In the following table I have gathered the volume per atom and elastic constant C13 of 10 crystals of space group P-4m2, which were obtained from r2SCAN calculations carried out in GPAW 26.7.0.

```
crystal,volume per atom (Å³),C13 (GPa)
CsKMgTe2,41.9,15
LiGa3As2Se2,23.1,35
TlCuTe2,31.3,37
ZnCdSe2,25.5,50
GaAgSe2,24.9,50
Zn3HgSe4,24.2,51
Ga3CuAs2Se2,22.4,55
YGaP2,25.7,55
CdZnS2,22.2,60
B2AsP,12.7,72
```

There is a tendency in the table for a higher elastic constant C13 to go together with a smaller volume per atom, even if not every crystal fits it. An example that breaks the trend is YGaP2, whose elastic constant C13 of 55 GPa is higher than the 35 GPa of LiGa3As2Se2, but whose volume per atom of 25.7 Å³ is larger than the 23.1 Å³ of LiGa3As2Se2. If the table is split into the 3 crystals that contain arsenic and the others, the mean volume per atom is 19.4 Å³ for the first group and 28.0 Å³ for the second.